The numbers below are calculated, not measured: minimum direct gaps for 8 crystals that contain barium, obtained with PBE0@PBE in GPAW. Before these calculations, the structures had been relaxed with a different method, r2SCAN. The mean atomic mass is listed for reference. It is fixed by the composition, not computed.

```
crystal    structure  mean atomic mass (u)  minimum direct gap (eV)
BaCd2P2        P-3m1                    85                      2.0
BaCdAsF       P4/nmm                    86                      2.4
Ba2YInSe5     Cmc2_1                    97                      2.7
BaAg2SnS4       I222                    75                      2.8
BaHgO2          R-3m                    92                      4.9
BaHf2SnO6       Pmm2                    71                      4.9
Ba2ZrHfO6      Fm-3m                    64                      5.9
BaAl2B2O7        R32                    27                      7.3
```

Of all the entries, BaCd2P2 has the smallest minimum direct gap (2.0 eV), while BaAl2B2O7 has the largest (7.3 eV). On the whole, minimum direct gap and mean atomic mass move in opposite directions here. Where the minimum direct gap is larger, the mean atomic mass is usually lower.

Compare Ba2YInSe5 with BaCd2P2. Although Ba2YInSe5 has the larger minimum direct gap, 2.7 eV against 2.0 eV, its mean atomic mass of 97 u is higher than that of BaCd2P2, 85 u. The mean minimum direct gap is 5.8 eV for the 4 crystals that contain oxygen and 2.5 eV for all the others.

A word of caution: this kind of calculation says nothing about whether each crystal can actually be made, and some are known only on paper.